# Maximum atomic spin moment and density of states at the Fermi level of crystals of four elements

Using PBEsol in VASP, we obtained the maximum atomic spin moment and density of states at the Fermi level of 6 crystals of four elements. The table shows them. The structures come from an earlier relaxation with PBE. The mean atomic mass is not a calculated result. It follows from the formula.

```
crystal     structure  max. spin moment of an atom (μB)  DOS at the Fermi level (states/eV per atom)  mean atomic mass (u)
MgZn2CuO4       P-42m                              0.56                                        0.790                    35
RbYV2O6        P4/mmm                              0.85                                        0.337                    37
Sr2TiRuO6        I4/m                              1.38                                        0.231                    42
Mn3CoNi2P3       Amm2                              2.61                                        0.495                    48
ZnCoPdPt         Pmm2                              1.95                                        0.959                   106
BaMnPbSb         Imm2                              3.73                                        0.696                   130
```

Crystals with a higher mean atomic mass tend to have a larger maximum atomic spin moment. ZnCoPdPt and Mn3CoNi2P3 go against this trend. The mean atomic mass of ZnCoPdPt is higher (106 u against 48 u). Yet its maximum atomic spin moment is smaller: 1.95 μB against 2.61 μB. The mean maximum atomic spin moment is 0.93 μB among the 3 crystals that contain oxygen and 2.76 μB among the remaining ones.